### Bulk modulus, shear modulus and minimum direct gap of selected crystals that contain bromine

Calculation setup: optB88-vdW, code CP2K 2026.2. The table gives bulk modulus, shear modulus and minimum direct gap for 6 crystals that contain bromine. Mean atomic mass is fixed by composition and is listed for reference, not as a result.

```
crystal   structure  bulk modulus (GPa)  mean atomic mass (u)  shear modulus (GPa)  minimum direct gap (eV)
BaIBr          P3m1               13.31                   115                    5                      3.8
CsGeI2Br       Pmmm               20.19                   108                   10                      1.9
Ge3I5Br        P3m1               17.67                   104                    9                      1.7
BiSbBr6          R3               12.73                   101                    6                      2.3
GeIBr          P3m1               19.13                    93                   10                      2.2
Ca2AsBr       P-6m2               33.13                    59                   10                      1.2
```

There is a positive tendency between bulk modulus and shear modulus. Where the bulk modulus is higher, the shear modulus is mostly higher too. BaIBr and BiSbBr6 do not fit the tendency. The bulk modulus of BaIBr is higher (13.31 GPa against 12.73 GPa), while its shear modulus is lower (5 GPa against 6 GPa). The bulk modulus of Ca2AsBr is the highest in the set (33.13 GPa), and that of BiSbBr6 is the lowest (12.73 GPa).